Results for crystals that contain sodium: density and volume per atom

This table contains calculated values of density and volume per atom for 10 crystals that contain sodium. The calculations used PET-MAD-S 1.6 and were carried out in UPET. The mean atomic mass is not a calculated result. It follows directly from the chemical formula.

```
crystal,structure,density (g/cm³),mean atomic mass (u),volume per atom (Å³)
Na2F,CdI2 type,1.82,22,19.805
Na2MgCl4,Pbam,2.26,30,22.238
Rb3NaH4,Pmmm,2.49,35,23.626
Na4BrCl3,Pm-3m,2.50,35,23.110
Na3BiSbCl9,P3m1,2.51,51,34.008
NaAlBrN,R3m,2.55,36,23.432
Cs2NaSbCl6,P4/mmm,3.28,62,31.528
NaCuAg2I4,P-42m,4.83,101,34.812
NaBiF4,R-3m,5.68,51,15.000
NaYCu5Ir5,Cmm2,12.33,116,15.612
```

In general, where the mean atomic mass is higher, the density is higher too. The tendency does not hold for Cs2NaSbCl6 compared with NaBiF4. Although the mean atomic mass of Cs2NaSbCl6 is higher (62 u against 51 u), its density, 3.28 g/cm³, is lower than the 5.68 g/cm³ of NaBiF4. Although the atoms of Cs2NaSbCl6 are heavier on average than those of NaBiF4, Cs2NaSbCl6 has the lower density. Its atoms take up more room, 31.528 Å³ compared with 15.000 Å³, and this outweighs the higher mass. Density ranges from 1.82 g/cm³ for Na2F to 12.33 g/cm³ for NaYCu5Ir5.